### Calculated elastic constant C44 and effective hole mass for crystals of three elements

For 13 crystals of three elements, the elastic constant C44 and effective hole mass were calculated with r2SCAN in the unnamed code. The results are listed in the table below.

| crystal | structure | C44 (GPa) | hole mass (mₑ) |
|---|---|---|---|
| CsPbI3 | cubic perovskite | 4.19 | 0.153 |
| CsPbBr3 | cubic perovskite | 4.75 | 0.178 |
| Zn2HgTe3 | P6_3mc | 16.55 | 0.180 |
| Al4SbAs3 | P-43m | 52.66 | 0.239 |
| ThIn4C4 | I4/m | 32.03 | 0.265 |
| ScIn5N6 | P31m | 50.59 | 0.424 |
| ZrCdN2 | P3m1 | 25.48 | 0.453 |
| Ag3IBr2 | P-3m1 | 12.52 | 0.527 |
| SrCaO2 | P4/mmm | 64.72 | 0.909 |
| CrBiO3 | R32 | 52.39 | 0.984 |
| MgSiN2 | I-42d | 182.40 | 1.498 |
| HfGeO4 | I4_1md | 118.37 | 1.754 |
| ZrCdO3 | R3c | 73.84 | 2.398 |

In most of the table, where the elastic constant C44 is higher, the effective hole mass is larger as well. Compare Al4SbAs3 (elastic constant C44 52.66 GPa, effective hole mass 0.239 mₑ) with Ag3IBr2 (elastic constant C44 12.52 GPa, effective hole mass 0.527 mₑ). The elastic constant C44 is higher for Al4SbAs3, but the effective hole mass is smaller, contrary to the tendency. Averaged over the 4 crystals that contain oxygen, the effective hole mass is 1.511 mₑ, compared with 0.435 mₑ for the rest.